We calculated the density, formation energy and mean nearest-neighbour distance of 7 crystals that contain copper with MACE-MPA-0 in MACE 0.3.16. The results are collected in the table below. Only the mean atomic mass does not come from the calculations. It is computed from the formula.

```
crystal,density (g/cm³),formation energy (eV/atom),mean nearest-neighbour distance (Å),mean atomic mass (u)
CuAg6Pt7 (Amm2),15.168,-0.02,2.7787,148.3
CuRu2 (I4/mcm),11.074,0.47,2.3874,88.6
CoCu2Se3 (P-6m2),5.925,-0.05,2.3498,70.5
RbAlCuN2 (P-4m2),4.000,-0.18,2.1924,40.8
GdY3Cu2O8 (Amm2),6.286,-2.80,2.1284,48.5
LaYCuO4 (Aem2),6.326,-2.71,2.1028,50.8
CaCu3Pt4O12 (Im-3),9.050,-0.89,1.9954,60.2
```

CuRu2 has the highest formation energy, 0.47 eV/atom. GdY3Cu2O8 has the lowest, -2.80 eV/atom. As a rule of thumb for this table, the larger the mean nearest-neighbour distance, the higher the formation energy. Not every pair of crystals follows it. Compare GdY3Cu2O8 and CaCu3Pt4O12. GdY3Cu2O8 has the larger mean nearest-neighbour distance, 2.1284 Å against 1.9954 Å. Its formation energy, however, is lower: -2.80 eV/atom against -0.89 eV/atom. If we take the 3 crystals that contain oxygen, their average formation energy is -2.13 eV/atom. The remaining crystals average 0.05 eV/atom.